For 6 films that contain cadmium we computed the minimum direct gap, electron affinity and ionisation energy with PW91 in VASP, and the results are collected in the table. We did not relax the structures with the same method. They had been relaxed with PBE before these calculations.

```json
[
  {"crystal": "CdS(110)", "crystal structure": "zinc blende", "film": "16.7 Å", "minimum direct gap (eV)": 1.373, "electron affinity (eV)": 4.666, "ionisation energy (eV)": 6.04},
  {"crystal": "ZnCdTe2(11-20)", "crystal structure": "R3m", "film": "6.8 Å", "minimum direct gap (eV)": 1.582, "electron affinity (eV)": 3.744, "ionisation energy (eV)": 5.33},
  {"crystal": "ZnCdO2(11-20)", "crystal structure": "R3m", "film": "6.9 Å", "minimum direct gap (eV)": 0.918, "electron affinity (eV)": 4.881, "ionisation energy (eV)": 5.80},
  {"crystal": "MgCdO2(110)", "crystal structure": "P4/mmm", "film": "6.9 Å", "minimum direct gap (eV)": 1.869, "electron affinity (eV)": 3.870, "ionisation energy (eV)": 4.33},
  {"crystal": "CdSO4(100)", "crystal structure": "Pmn2_1", "film": "9.9 Å", "minimum direct gap (eV)": 3.068, "electron affinity (eV)": 4.933, "ionisation energy (eV)": 7.70},
  {"crystal": "CaCd2As2(11-20)", "crystal structure": "P-3m1", "film": "6.7 Å", "minimum direct gap (eV)": 0.204, "electron affinity (eV)": 4.246, "ionisation energy (eV)": 4.45}
]
```

Most crystals with a larger electron affinity also show a higher ionisation energy, but this holds as a tendency rather than a rule. Compare ZnCdO2(11-20) with CdS(110). Although ZnCdO2(11-20) has a larger electron affinity (4.881 eV versus 4.666 eV), its ionisation energy is lower (5.80 eV versus 6.04 eV). The largest electron affinity belongs to CdSO4(100) (4.933 eV), the smallest electron affinity to ZnCdTe2(11-20) (3.744 eV).